Crystals of space group Pmm2 that contain arsenic, computed band gap and transverse speed of sound

The table below lists the band gap and transverse speed of sound of 6 crystals of space group Pmm2 that contain arsenic, calculated with r2SCAN in VASP 6.6.1.

```
crystal	band gap (eV)	transverse speed of sound (km/s)
Al4As3P	1.66	3.72
Al4SbAs3	1.15	3.27
Ga4As3P	1.23	3.18
In2AsP	0.45	2.49
In4As3P	0.29	2.39
In2SbAs	0.00	2.12
```

There is a general tendency for the transverse speed of sound to be higher in crystals whose band gap is larger. Ga4As3P and Al4SbAs3 run against this tendency. Ga4As3P has the larger band gap of the two (1.23 eV against 1.15 eV), yet its transverse speed of sound is lower (3.18 km/s against 3.27 km/s). Along Al4As3P 1.66 eV, Ga4As3P 1.23 eV, In4As3P 0.29 eV, where a single element moves down its group, each step brings a smaller value of the band gap.